The table gives electron affinity, minimum direct gap and mean nearest-neighbour distance for 6 films with (111) faces, calculated with PBE+D3(BJ) in CP2K.

```
crystal     crystal structure                               film  electron affinity (eV)  minimum direct gap (eV)  mean nearest-neighbour distance (Å)
Ge3Br(111)                  –  10 Å, H-capped, Br at the surface                    5.27                      0.2                                2.396
Ge3F(111)                   –   10 Å, H-capped, F at the surface                    6.99                      0.3                                2.110
Ge3Cl(111)                  –  10 Å, H-capped, Cl at the surface                    5.63                      0.3                                2.319
Mg2Sn(111)       antifluorite                              3.9 Å                    3.44                      0.7                                2.860
CeO2(111)            fluorite                              6.3 Å                    4.49                      1.8                                2.342
Rb2Se(111)       antifluorite                             13.8 Å                    1.23                      1.9                                3.482
```

Rb2Se(111) has the largest minimum direct gap in the table, 1.9 eV. The smallest belongs to Ge3Br(111), with 0.2 eV. Where the electron affinity is larger, the minimum direct gap is mostly smaller. An exception is Ge3F(111). Its electron affinity, 6.99 eV, is larger than that of Ge3Br(111), 5.27 eV, but its minimum direct gap, 0.3 eV, is larger than the 0.2 eV of Ge3Br(111). The 3 crystals that contain germanium have a mean minimum direct gap of 0.3 eV, the others one of 1.5 eV.